The table below collects the minimum direct gaps for 11 crystals that contain nitrogen, computed with HSE03 in the unnamed plane-wave code. For the structures, we used ones already relaxed with r2SCAN, a separate method from the one used here. Keep in mind that the mean atomic mass is not an output of the calculations, because the formula fixes it.

| crystal | structure | minimum direct gap (eV) | mean atomic mass (u) |
|---|---|---|---|
| Y3In2N5 | Immm | 1.62 | 56.6 |
| AlIn3N4 | Pm | 1.23 | 53.4 |
| La3Ti2N3O4 | I-4m2 | 2.05 | 51.5 |
| Sc4InN5 | Immm | 1.71 | 36.5 |
| Al5As2P2N | R3m | 0.55 | 36.1 |
| YSc4GaN6 | Cmmm | 1.24 | 35.2 |
| Sc4GaN5 | Immm | 1.72 | 32.0 |
| YSc4BN6 | P3m1 | 2.37 | 30.3 |
| Sc3AlN4 | Pm | 2.59 | 27.2 |
| Sc4AlBN6 | P3m1 | 3.07 | 25.1 |
| Al2GaB3N6 | P3m1 | 4.92 | 20.0 |

There's a trend here: go to a larger minimum direct gap and the mean atomic mass tends to be lower. Not every pair fits. With 1.62 eV, Y3In2N5 has a larger minimum direct gap than Al5As2P2N (0.55 eV), and still its mean atomic mass of 56.6 u is higher than that of Al5As2P2N, 36.1 u. If we take just the 3 crystals that contain boron, their minimum direct gap averages 3.45 eV, against 1.59 eV for the other crystals.